### Worked example: minimum direct gaps of crystals of space group Cm that contain nitrogen

The minimum direct gaps of 7 crystals of space group Cm that contain nitrogen appear in the table that follows. They come from calculations with PBEsol, carried out in ABINIT. The mean atomic mass column is obtained from the formula alone, not from the computed results.

\begin{tabular}{lrr}
\hline
crystal & minimum direct gap (eV) & mean atomic mass (u) \\
\hline
YSc2AlN4 & 1.3 & 32.7 \\
GaSb2N3 & 0.9 & 59.2 \\
AlGa5N6 & 2.2 & 38.3 \\
Ga5InN6 & 1.2 & 45.6 \\
Ga7As2P3N2 & 0.4 & 54.2 \\
GaAl3N4 & 3.5 & 25.8 \\
Sc2AlInN4 & 1.6 & 36.0 \\
\hline
\end{tabular}

The mean atomic mass and the minimum direct gap broadly move in opposite directions: the crystals with a higher mean atomic mass are, for the most part, those with a smaller minimum direct gap. This does not hold for every pair. Although the mean atomic mass of AlGa5N6 (38.3 u) is higher than that of YSc2AlN4 (32.7 u), the minimum direct gap of AlGa5N6 is larger: 2.2 eV against 1.3 eV. No crystal in the table exceeds the minimum direct gap of GaAl3N4, which is 3.5 eV, and none falls below that of Ga7As2P3N2, which is 0.4 eV.